This section reports the Poisson's ratio and lattice parameter c of 7 crystals of space group R-3. The values were computed at the PBE level using the unnamed plane-wave code.

```
crystal	Poisson's ratio	c (Å)
GaInSe3	0.3777	18.42
MnCoO3	0.3699	13.85
GaInO3	0.3235	14.30
GaInS3	0.3522	17.44
MgTiO3	0.2772	14.03
ZnSiO3	0.3544	14.00
NaSbO3	0.2920	16.27
```

There is no discernible relation between the lattice parameter c and the Poisson's ratio in these data. The Poisson's ratio ranges from 0.2772 for MgTiO3 to 0.3777 for GaInSe3. The series GaInO3 0.3235, GaInS3 0.3522, GaInSe3 0.3777 shows the Poisson's ratio increasing steadily as one element moves down its group.